Crystals with the spinel structure, computed mean nearest-neighbour distance and density

The table below lists the mean nearest-neighbour distance and density of 9 crystals with the spinel structure, calculated with MACE-MPA-0 in MACE 0.3.16.

```
crystal  mean nearest-neighbour distance (Å)  density (g/cm³)
Ge2SiN4                                 1.86              5.7
Cr2CuO4                                 1.99              5.2
Co2SiO4                                 1.80              5.0
Y2ZnSe4                                 2.64              4.8
Mg2GeO4                                 1.89              4.2
V2CuS4                                  2.29              4.1
ZnAl2S4                                 2.38              3.2
Sc2FeS4                                 2.41              3.1
MgSc2S4                                 2.51              2.6
```

The largest mean nearest-neighbour distance in the table belongs to Y2ZnSe4, at 2.64 Å. The smallest belongs to Co2SiO4, at 1.80 Å. A larger mean nearest-neighbour distance generally goes together with a lower density in this table. The tendency does not hold for Y2ZnSe4 and ZnAl2S4. Although the mean nearest-neighbour distance of Y2ZnSe4 is larger (2.64 Å, compared with 2.38 Å), its density of 4.8 g/cm³ is higher than the 3.2 g/cm³ of ZnAl2S4.